For 6 crystals of space group Cmc2_1, the bulk modulus, density and minimum optical phonon frequency were calculated with SevenNet-l3i5 using SevenNet 0.13.0, and the results are collected in the table below.

```json
[
  {"crystal": "BaSrHgP2", "bulk modulus (GPa)": 39, "density (g/cm³)": 5.571, "min. optical phonon at Γ (cm⁻¹)": 43.93},
  {"crystal": "Zn3Te2Se", "bulk modulus (GPa)": 48, "density (g/cm³)": 5.327, "min. optical phonon at Γ (cm⁻¹)": 35.60},
  {"crystal": "BaSrCdP2", "bulk modulus (GPa)": 41, "density (g/cm³)": 4.552, "min. optical phonon at Γ (cm⁻¹)": 60.24},
  {"crystal": "Cu2SiO3", "bulk modulus (GPa)": 51, "density (g/cm³)": 4.472, "min. optical phonon at Γ (cm⁻¹)": 58.08},
  {"crystal": "BaSrZnP2", "bulk modulus (GPa)": 45, "density (g/cm³)": 4.263, "min. optical phonon at Γ (cm⁻¹)": 53.96},
  {"crystal": "Ca2Nb2O7", "bulk modulus (GPa)": 100, "density (g/cm³)": 4.206, "min. optical phonon at Γ (cm⁻¹)": 52.89}
]
```

- Taken as a whole, the table suggests that a lower bulk modulus usually accompanies a higher density.
- Zn3Te2Se and BaSrCdP2 illustrate an exception: the density of Zn3Te2Se (5.327 g/cm³) is higher than that of BaSrCdP2 (4.552 g/cm³), but the bulk modulus of Zn3Te2Se (48 GPa) is higher than that of BaSrCdP2 (41 GPa).
- A mean bulk modulus of 42 GPa is found for the 3 crystals that contain phosphorus, and one of 66 GPa for those that do not.